# Computed formation energy and Fermi velocity, crystals that contain carbon

I ran optB88-vdW calculations in CP2K for 9 crystals that contain carbon and collected their formation energy and Fermi velocity in the table below. I did not calculate the mean atomic mass. It is fixed by the formula of each crystal.

\begin{tabular}{lrrr}
\hline
crystal & mean atomic mass (u) & formation energy (eV/atom) & mean Fermi velocity (×10⁵ m/s) \\
\hline
GePb2C (P-4m2) & 125 & 1.00 & 4.072 \\
TaMoCN (R3m) & 76 & -0.65 & 5.557 \\
RuWC (R3m) & 99 & 0.16 & 3.307 \\
ZrVCN (R3m) & 42 & -1.15 & 3.829 \\
TiWC (R3m) & 81 & -0.44 & 2.619 \\
HfVCN (R3m) & 64 & -1.24 & 3.837 \\
TaC (rock salt) & 96 & -0.79 & 9.441 \\
NbVSiC (R3m) & 46 & -0.39 & 3.417 \\
TiVCN (R3m) & 31 & -1.23 & 4.118 \\
\hline
\end{tabular}

The formation energy ranges from -1.24 eV/atom for HfVCN to 1.00 eV/atom for GePb2C. Sorting by formation energy roughly sorts by mean atomic mass too, since higher formation energies tend to come with higher mean atomic masses. One pair that does not fit is NbVSiC (formation energy -0.39 eV/atom, mean atomic mass 46 u) and TaC (formation energy -0.79 eV/atom, mean atomic mass 96 u). The formation energy of NbVSiC is higher, and still its mean atomic mass is lower. Going down the group in the series TiVCN -1.23 eV/atom, ZrVCN -1.15 eV/atom, HfVCN -1.24 eV/atom, the formation energy neither rises nor falls all the way. The 4 crystals that contain nitrogen have a mean formation energy of -1.07 eV/atom, the others one of -0.09 eV/atom.